## Calculated elastic constant C33, minimum optical phonon frequency and elastic constant C11 of crystals of space group R3 that contain bromine

The following table gives calculated values for the elastic constant C33, minimum optical phonon frequency and elastic constant C11 of 7 crystals of space group R3 that contain bromine. The calculations were carried out in VASP with PBE+D3(BJ).

```
crystal  C33 (GPa)  min. optical phonon at Γ (cm⁻¹)  C11 (GPa)
HfCdBr6         20                               37       28.3
CdSnBr6         19                               43       30.8
SnPbBr6         17                               28       21.5
ZnGeBr6         22                               59       44.7
CdGeBr6         20                               41       34.0
BiSbBr6         16                               39       23.5
ZnSnBr6         21                               59       39.4
```

There is a general tendency for the elastic constant C11 to be higher where the minimum optical phonon frequency is higher. The trend does not hold for CdSnBr6 and CdGeBr6. Although the minimum optical phonon frequency of CdSnBr6 is higher (43 cm⁻¹ compared with 41 cm⁻¹), its elastic constant C11 of 30.8 GPa is lower than the 34.0 GPa of CdGeBr6.